## Calculated maximum atomic spin moment and maximum gap near the Fermi level of silicon vacancies

Using VASP and r2SCAN, we calculated the maximum atomic spin moment and maximum gap near the Fermi level for 12 silicon vacancies, and the table shows the results. Before these calculations, the structures had been relaxed with PBE.

```
crystal    crystal structure                                      defect  max. spin moment of an atom (μB)  max. gap near the Fermi level (eV)
Si4GeSnN8                 Pm  Si vacancy (site 1 of 4), cell of 27 atoms                              0.63                                1.25
SnSiO4                C222_1                Si vacancy, cell of 23 atoms                              0.92                                1.60
Si2GeN4                   Cc  Si vacancy (site 1 of 2), cell of 27 atoms                              0.53                                2.15
Si3Ge3N8                  Pm  Si vacancy (site 1 of 3), cell of 27 atoms                              0.42                                2.15
HfSiO4                  Cmmm                Si vacancy, cell of 23 atoms                              0.56                                2.68
Si5GeN8                   Pm  Si vacancy (site 5 of 5), cell of 27 atoms                              0.73                                2.86
SiGeO4                  P2/c                Si vacancy, cell of 23 atoms                              0.57                                3.01
Si3N4                   P31c  Si vacancy (site 2 of 2), cell of 27 atoms                              0.68                                3.53
Si3GeO8                 Cmmm  Si vacancy (site 1 of 2), cell of 23 atoms                              0.48                                3.82
SiO2                  P6_322                Si vacancy, cell of 35 atoms                              0.85                                4.41
HfSi3O8                   P2  Si vacancy (site 3 of 3), cell of 23 atoms                              0.47                                4.52
Si5P6O25                 R-3  Si vacancy (site 3 of 3), cell of 35 atoms                              0.66                                5.31
```

No crystal in the table exceeds the maximum atomic spin moment of the Si vacancy in SnSiO4, at 0.92 μB, and none falls below that of the Si vacancy in Si3Ge3N8, at 0.42 μB. There is no clear trend linking maximum atomic spin moment and maximum gap near the Fermi level among these crystals.